The table below lists the defect formation energy and density of states near the Fermi level of 7 carbon interstitials in crystals that contain ruthenium, calculated with PBEsol in VASP 6.6.1.

| crystal | crystal structure | defect | defect formation energy (eV) | DOS within 0.4 eV of the Fermi level (states/eV per atom) |
|---|---|---|---|---|
| LuRu3C | Cmmm | C interstitial, +2.4% biaxial strain in the (110) plane, cell of 31 atoms | 0.1 | 0.53 |
| Al4CuRu | I422 | C interstitial, cell of 25 atoms | 0.7 | 0.41 |
| Ru | hcp | C interstitial, cell of 37 atoms | 1.8 | 0.77 |
| RuO2 | P4_2/mnm | C interstitial, cell of 25 atoms | 3.4 | 0.57 |
| Sc3AuRu2 | P4/mmm | C interstitial, cell of 25 atoms | 0.8 | 0.48 |
| CuAgRu | I4mm | C interstitial, cell of 28 atoms | 3.6 | 0.79 |
| RuReB4 | P-6m2 | C interstitial, cell of 25 atoms | 5.5 | 0.23 |

The density of states near the Fermi level ranges from 0.23 states/eV per atom for the C interstitial in RuReB4 to 0.79 states/eV per atom for the C interstitial in CuAgRu. There is no evident relation in this table between the density of states near the Fermi level of a crystal and its defect formation energy.

The defects considered are neutral. Their energies are given for atoms exchanged with the pure elements.